This table collects calculated values of volumes per atom for 13 crystals of space group Ibam. The calculations used MACE-MPA-0 as implemented in MACE. The formula alone fixes the mean atomic mass listed in the table.

```
crystal   mean atomic mass (u)  volume per atom (Å³)
Sr2SI2                    92.2                 40.18
Sr2SBr2                   73.4                 36.82
Cs2MnS2                   77.0                 34.16
Na3AlP2                   26.3                 22.49
K2MnS2                    39.5                 28.13
W                        183.8                 16.65
CuAg3O2                   69.9                 15.00
Sr2SCl2                   55.6                 34.59
Na3LiO2                   18.0                 15.47
K2GeAs2                   60.1                 31.39
Zr                        91.2                 23.46
Sr2HgBi2                 158.8                 36.75
Mo                        96.0                 16.21
```

Among these crystals, Sr2SI2 reaches the largest volume per atom. The crystal with the smallest volume per atom is CuAg3O2. In these data, the mean atomic mass and the volume per atom appear unrelated.